Listed here are 14 point defects in crystals that contain antimony with their outward shift of the neighbours, defect formation energy and maximum shift of a host atom, as calculated with r2SCAN in the unnamed code.

```
crystal      crystal structure                                                       defect  mean outward shift of neighbours (Å)  defect formation energy (eV)  max. shift of a host atom (Å)
In4AgSbSe8                 R3m         Se vacancy (next to 1 Ag and 3 In), cell of 27 atoms                                   0.3                         2.715                           0.61
Ga3InSb4                  Amm2                  Sb vacancy (next to 4 Ga), cell of 31 atoms                                   0.0                         3.420                           0.56
Al3Ga3SbAs5               P3m1                   As vacancy (site 2 of 5), cell of 47 atoms                                  -0.2                         4.350                           0.48
KBa4Sb3O                I4/mcm                                  O vacancy, cell of 35 atoms                                   0.3                         5.778                           0.33
Rb2SbCl6                 Fm-3m                                 Cl vacancy, cell of 35 atoms                                  -0.2                         1.019                           0.33
PtSb2                     Pa-3                          Sb-on-Pt antisite, cell of 48 atoms                                   0.2                         1.338                           0.21
GaInSbP                    R3m   Ga-on-In antisite (next to 1 P and 3 Sb), cell of 32 atoms                                  -0.1                        -0.327                           0.18
In4SbAs2P                 P3m1                          As-on-Sb antisite, cell of 32 atoms                                  -0.1                        -0.464                           0.16
Ga6InSb5As2                R3m  Sb-on-As antisite (next to 1 Ga and 3 In), cell of 42 atoms                                   0.1                         0.532                           0.14
Ga4In2Sb3P3               Pmm2            In-on-Ga antisite (next to 4 P), cell of 24 atoms                                   0.1                         0.045                           0.13
FeNiSb                     R3m                                 Sb vacancy, cell of 23 atoms                                   0.0                         3.593                           0.12
Ca3Ag3SbAs2              P-62m                          Ag-on-As antisite, cell of 27 atoms                                   0.0                         3.107                           0.06
SrCuSb                P6_3/mmc                                 Sb vacancy, cell of 23 atoms                                   0.1                         3.981                           0.06
Ga2In2SbAs3                R3m  As-on-In antisite (next to 3 As and 1 Sb), cell of 32 atoms                                   0.0                         1.904                           0.03
```

I find the highest defect formation energy for the O vacancy in KBa4Sb3O and the lowest for the As-on-Sb antisite in In4SbAs2P, at 5.778 eV and -0.464 eV respectively. In this table the outward shift of the neighbours and the defect formation energy show no clear relation. A mean defect formation energy of -0.249 eV for the 3 crystals that contain phosphorus stands against a mean of 2.885 eV for all others. I treat the defects as neutral and take their energies for atoms exchanged with the pure elements.